This table gives calculated values of the estimated Vickers hardness and elastic constant C11 for 14 crystals that contain gallium, with every calculation done in UPET 0.3.1 at the PET-MAD-S 1.6 level.

| crystal | structure | estimated Vickers hardness (GPa) | C11 (GPa) |
|---|---|---|---|
| AlGa2InSb4 | P3m1 | 4.0 | 85.5 |
| AlGa2Sb3 | P3m1 | 4.1 | 91.6 |
| AlGa3Sb4 | P-4m2 | 4.2 | 91.4 |
| GaIn4As5 | I-4 | 4.2 | 86.9 |
| GaIn4As2N3 | R3m | 4.3 | 118.3 |
| Ga2In2SbP3 | R3m | 4.7 | 99.6 |
| Ga5Sb4As | I-4m2 | 4.9 | 100.2 |
| AlGa3Sb2P2 | P3m1 | 5.5 | 113.0 |
| Al2Ga2SbAs3 | P3m1 | 5.6 | 115.4 |
| Ga4InAs4N | R3m | 6.3 | 136.4 |
| Ga7As3P4 | R3 | 6.8 | 138.3 |
| GaP | Pa-3 | 9.1 | 154.9 |
| GaB2SbAs2 | P3m1 | 10.4 | 195.6 |
| Ga2InN3 | P3m1 | 12.3 | 295.7 |

The elastic constant C11 ranges from 85.5 GPa for AlGa2InSb4, which has the lowest elastic constant C11, up to 295.7 GPa for Ga2InN3, which has the highest elastic constant C11. In most cases, the crystals with a higher elastic constant C11 are also the ones whose estimated Vickers hardness is higher, so the two properties tend to rise together. An example that breaks the trend is GaIn4As2N3, whose elastic constant C11 of 118.3 GPa is higher than the 100.2 GPa of Ga5Sb4As, but whose estimated Vickers hardness of 4.3 GPa is lower than the 4.9 GPa of Ga5Sb4As. The mean elastic constant C11 of the other crystals is 115.7 GPa, while the 3 that contain nitrogen reach a mean of 183.5 GPa.